The table below collects the defect formation energy and gap between filled and empty levels of 9 point defects in crystals that contain silicon, all of which were calculated with PBE in ABINIT.

```
crystal   crystal structure                                                                 defect  defect formation energy (eV)  gap between filled and empty levels (eV)
SiO2                 Pna2_1                              O vacancy (site 1 of 2), cell of 23 atoms                          4.99                                      5.50
Si2TeS3                  C2                              S vacancy (site 1 of 2), cell of 35 atoms                          2.07                                      1.92
Si7Sn                 P-43m                                    Si-on-Sn antisite, cell of 32 atoms                         −0.72                                      0.37
SiC                    Imm2  C vacancy, +2.25% biaxial strain in the (110) plane, cell of 31 atoms                          3.75                                      0.21
ZrPtSi                 Pnma                                    Si-on-Pt antisite, cell of 24 atoms                          2.15                                      0.00
Si3N4                 Fd-3m                                       N interstitial, cell of 29 atoms                          7.93                                      0.00
MoSi2                P6_222                                           Si vacancy, cell of 26 atoms                          1.67                                      0.00
Si4Ge                    Cm                             Ge vacancy (site 2 of 2), cell of 29 atoms                          3.65                                      0.00
Si10GeSn                 Cm                            Si vacancy (site 7 of 10), cell of 23 atoms                          1.63                                      0.00
```

No clear relation between the gap between filled and empty levels and the defect formation energy emerges from these results. Of all the crystals listed, the N interstitial in Si3N4 shows the highest defect formation energy (7.93 eV), while the lowest defect formation energy belongs to the Si-on-Sn antisite in Si7Sn (−0.72 eV).

The defect energies are those of neutral defects, with atoms exchanged with the pure elements.